## A comparison of crystals that contain zinc by bulk modulus, elastic constant C13, effective electron mass and longitudinal speed of sound

In the table I have put together the bulk modulus, elastic constant C13, effective electron mass and longitudinal speed of sound of 7 crystals that contain zinc. I calculated every value myself in the unnamed plane-wave code at the PBEsol level.

```
crystal      structure  bulk modulus (GPa)  C13 (GPa)  electron mass (mₑ)  longitudinal speed of sound (km/s)
HfZnGa2N4        I-42m              171.51     143.73               0.355                               5.933
ScZnInO4           R3m              155.81      95.64               0.259                               6.447
Ca2ZnO3          P-3m1              133.37      80.25               0.377                               6.628
Zn2GaAgS4        I-42m               76.23      64.45               0.154                               5.025
Mg3Zn3Se2S4       P3m1               62.49      41.91               0.176                               5.126
MgZn5Te3Se3       P3m1               52.26      31.32               0.100                               3.926
Mg2Zn2CdTe5      I-4m2               42.16      35.38               0.115                               3.576
```

Of all the crystals in the table, HfZnGa2N4 has the highest bulk modulus (171.51 GPa) and Mg2Zn2CdTe5 the lowest (42.16 GPa). Crystals with a higher bulk modulus mostly have a higher elastic constant C13 as well, though this is a tendency and not a strict rule. For MgZn5Te3Se3 and Mg2Zn2CdTe5, the relation is reversed. The bulk modulus of MgZn5Te3Se3 is higher (52.26 GPa against 42.16 GPa), but its elastic constant C13 is lower (31.32 GPa against 35.38 GPa). The mean bulk modulus is 52.30 GPa among the 3 crystals that contain magnesium and 134.23 GPa among those that do not.